Calculated basal-plane Drude plasma energy, longitudinal speed of sound and Poisson's ratio of crystals of space group P-62m

Scope: 11 crystals of space group P-62m. Quantities: basal-plane Drude plasma energy, longitudinal speed of sound and Poisson's ratio. Method: PBEsol, run in the unnamed plane-wave code.

\begin{tabular}{lrrr}
\hline
crystal & basal-plane Drude plasma energy (eV) & longitudinal speed of sound (km/s) & Poisson's ratio \\
\hline
TaW2N3 & 6.30 & 6.428 & 0.280 \\
TaMo2N3 & 5.38 & 7.456 & 0.277 \\
Rh5Mo & 4.68 & 6.279 & 0.301 \\
Pt5Mo & 4.36 & 4.494 & 0.381 \\
NiRu2 & 4.34 & 6.507 & 0.305 \\
Ta2WN3 & 3.91 & 5.997 & 0.314 \\
Ta2MoN3 & 3.74 & 6.460 & 0.312 \\
Ta2RuN3 & 3.35 & 6.035 & 0.364 \\
ScTi5 & 3.16 & 6.154 & 0.298 \\
Pd5Mo & 3.12 & 5.149 & 0.370 \\
Ta2VN3 & 2.92 & 6.986 & 0.260 \\
\hline
\end{tabular}

The longitudinal speed of sound does not follow the basal-plane Drude plasma energy in any clear way here. The basal-plane Drude plasma energy of Pt5Mo, 4.36 eV, is close to that of NiRu2, 4.34 eV. Their longitudinal speeds of sound differ clearly: 4.494 km/s against 6.507 km/s. TaW2N3 has the highest basal-plane Drude plasma energy in the table, 6.30 eV, and Ta2VN3 the lowest, 2.92 eV.